Table of substitution energy and change in volume per atom for silicon-doped crystals

The substitution energy and change in volume per atom shown here for 6 silicon-doped crystals come from MACE-MPA-0+D3(BJ) calculations run in MACE 0.3.16.

| crystal | crystal structure | defect | substitution energy (eV) | change in volume (%) |
|---|---|---|---|---|
| ZnGeO3 | R-3 | Si-doped, cell of 40 atoms | -2.798 | -1.2 |
| ScAl2InN4 | I-4 | Si-doped, −1% biaxial strain in the (001) plane, cell of 32 atoms | -2.089 | -2.7 |
| GaInO3 | R32 | Si-doped, cell of 40 atoms | -1.435 | -1.2 |
| Sr3P4 | Fdd2 | Si-doped, cell of 28 atoms | 0.894 | 0.5 |
| Ge3N4 | I-43d | Si-doped, cell of 28 atoms | 2.247 | 6.0 |
| Y2ScInN4 | I-4m2 | Si-doped, cell of 32 atoms | 4.726 | 4.0 |

Of all entries, Si-doped Ge3N4 has the largest change in volume per atom, at 6.0 %, and Si-doped ScAl2InN4 the smallest, at -2.7 %. Change in volume per atom and substitution energy tend to rise together here: a higher substitution energy mostly comes with a larger change in volume per atom.

Compared with Si-doped ZnGeO3, Si-doped ScAl2InN4 has the higher substitution energy (-2.089 eV against -2.798 eV), yet its change in volume per atom, at -2.7 % against -1.2 %, is smaller. The 3 crystals that contain nitrogen have a mean change in volume per atom of 2.4 %, the others one of -0.6 %. For the defect energies, the defects are neutral and the reference for exchanged atoms is the pure elements.